**Calculated distance to the site's neighbours and change in volume per atom for point defects in crystals that contain germanium**

The table lists the distance to the site's neighbours and change in volume per atom of 10 point defects in crystals that contain germanium, calculated with rev-vdW-DF2 in VASP 6.6.1.

```
crystal     crystal structure                      defect  mean distance to neighbours (Å)  change in volume (%)
Ge2SeS                 Pmn2_1                      25% Li                           2.6648                  -8.8
Ge4TeSeS2                  Pm                       25% P                           2.4453                  -1.1
Ge2BiSbTe5                R3m                    12.5% Cu                           2.5513                  -1.0
GeS                      Pnma                    6.25% Li                           2.4247                  -0.6
Ge4TeSe2S                  Pm                    6.25% Ga                           2.8443                  -0.5
Ge3N4                  P6_3/m  Se-doped, cell of 42 atoms                           2.0117                   0.4
GeSnSeS                    Pm                    12.5% Bi                           2.7880                   0.8
PtGeSb2Te5               P3m1  In-doped, cell of 36 atoms                           3.0882                   1.1
ScGeBiTe4                 R3m  Ga-doped, cell of 28 atoms                           3.2042                   1.3
GeSb2S4                   R3m  Al-doped, cell of 28 atoms                           2.2345                   1.5
```

The change in volume per atom is largest for Al-doped GeSb2S4 (1.5 %) and smallest for Ge2SeS with 25% Li (-8.8 %). Sorted by change in volume per atom, the crystals show no systematic order in distance to the site's neighbours. The mean change in volume per atom is -2.4 % for the 4 crystals that contain selenium and 0.5 % for all others.